# Minimum direct gap, electron affinity and ionisation energy of films with (10-10) faces

Table 1 lists the minimum direct gap, electron affinity and ionisation energy of 17 films with (10-10) faces. I calculated all values with HSE06 in VASP. The crystal structures were relaxed beforehand with PBEsol.

| crystal | crystal structure | film | minimum direct gap (eV) | electron affinity (eV) | ionisation energy (eV) |
|---|---|---|---|---|---|
| GaInN2(10-10) | R-3m | 5.4 Å | 0.3 | 4.598 | 4.9 |
| Ge3Sn(10-10) | P-3m1 | 14.4 Å, H-capped | 0.8 | 3.783 | 4.6 |
| Sn3Te2Se(10-10) | P-3m1 | 7.6 Å | 1.0 | 4.299 | 5.1 |
| InSb(10-10) | wurtzite | 15.9 Å | 1.0 | 3.825 | 4.9 |
| ScAlN2(10-10) | R-3m | 4.4 Å | 1.1 | 2.856 | 3.9 |
| Mg2ZnO3(10-10) | P-3m1 | 7.8 Å | 1.2 | 3.799 | 5.0 |
| HgTe(10-10) | wurtzite | 8.0 Å | 1.3 | 3.975 | 5.3 |
| SiGe3(10-10) | P6_3mc | 10.3 Å, H-capped | 1.5 | 3.339 | 4.8 |
| Sc5AlN6(10-10) | P31m | 5.4 Å | 1.8 | 1.783 | 3.6 |
| ZnHgSe2(10-10) | P6_3mc | 3.6 Å | 1.9 | 3.981 | 5.8 |
| Ge(10-10) | P6_3/mmc | 3.5 Å, H-capped | 2.2 | 3.076 | 5.2 |
| Al3GaIn2N6(10-10) | – | 9 Å, In at the surface | 2.2 | 3.603 | 5.8 |
| AlAs(10-10) | wurtzite | 10.4 Å | 2.4 | 3.549 | 5.8 |
| HgS(10-10) | P3_221 | 11.9 Å | 2.6 | 4.024 | 6.6 |
| BP(10-10) | wurtzite | 8.3 Å | 2.6 | 4.136 | 5.6 |
| SnC(10-10) | wurtzite | 9.2 Å, H-capped | 2.9 | 2.123 | 5.0 |
| ZnBe3Cd2Te3Se3(10-10) | P31m | 6.1 Å | 3.0 | 3.223 | 6.1 |

The minimum direct gap and the ionisation energy broadly go together in this table. A larger minimum direct gap usually comes with a higher ionisation energy. This does not hold for SnC(10-10) and ZnHgSe2(10-10). Although SnC(10-10) has the larger minimum direct gap (2.9 eV against 1.9 eV), its ionisation energy (5.0 eV) is lower than that of ZnHgSe2(10-10) (5.8 eV). I find a mean ionisation energy of 5.9 eV for the 3 crystals that contain mercury, and of 5.0 eV for the rest. The ionisation energy ranges from 3.6 eV for Sc5AlN6(10-10) to 6.6 eV for HgS(10-10).